This screening covered 12 crystals of space group P2_1/c. Their band gaps were computed with HSE06 in VASP and are collected in the table. The atomic positions and cell shapes had already been relaxed with PBE, not with the method used for these calculations. The mean atomic mass is not a calculated result. It follows directly from the chemical formula.

| crystal | band gap (eV) | mean atomic mass (u) |
|---|---|---|
| NbWO4 | 0.000 | 57 |
| K3GaTe3 | 2.493 | 81 |
| ScTaO4 | 5.234 | 48 |
| CsBi | 0.730 | 171 |
| K2SnCl6 | 4.208 | 46 |
| La2MgTiO6 | 4.834 | 45 |
| K3GaSe3 | 3.022 | 61 |
| K3GaS3 | 3.733 | 40 |
| Li3CuF6 | 3.680 | 20 |
| BaPSe3 | 3.103 | 81 |
| HgSb4 | 0.631 | 138 |
| NaSb | 0.883 | 72 |

At the two ends of the band gap range stand ScTaO4, at the top with 5.234 eV, and NbWO4, at the bottom with 0.000 eV. Where the band gap is larger, the mean atomic mass is usually lower. The trend has exceptions. ScTaO4 has a larger band gap than Li3CuF6 (5.234 eV against 3.680 eV), yet its mean atomic mass, 48 u, is higher than that of Li3CuF6, 20 u. K3GaTe3 and NbWO4 also go against the tendency: K3GaTe3 has the larger band gap (2.493 eV against 0.000 eV), yet its mean atomic mass is higher than that of NbWO4 (81 u against 57 u).